Crystals that contain silicon: Young's modulus, bulk modulus, density and band gap

The table lists the Young's modulus, bulk modulus, density and band gap of 8 crystals that contain silicon, calculated with PBEsol in Quantum ESPRESSO.

```
crystal    structure  Young's modulus (GPa)  bulk modulus (GPa)  density (g/cm³)  band gap (eV)
SiC        rock salt                 503.61               259.1            4.053          0.000
Si4SnC5          I-4                 380.28               202.9            4.295          1.542
Si3PbO8         Immm                 297.46               230.3            6.211          2.014
BaMg2Si2      I4/mmm                  97.51                53.1            3.460          0.000
TiSiO4           I-4                  72.04               106.2            1.893          4.124
ZnSiS3            Cc                  60.95                35.8            3.104          2.445
Si2GeSnO8         C2                  43.68                14.6            3.417          3.406
SiSe2       P4_12_12                  39.82                22.3            4.102          1.342
```

The bulk modulus is highest for SiC and lowest for Si2GeSnO8, at 259.1 GPa and 14.6 GPa. The bulk modulus mostly follows the Young's modulus, being higher in crystals whose Young's modulus is higher. Si4SnC5 is an exception: its Young's modulus is higher than that of Si3PbO8 (380.28 GPa against 297.46 GPa), yet its bulk modulus is lower (202.9 GPa against 230.3 GPa).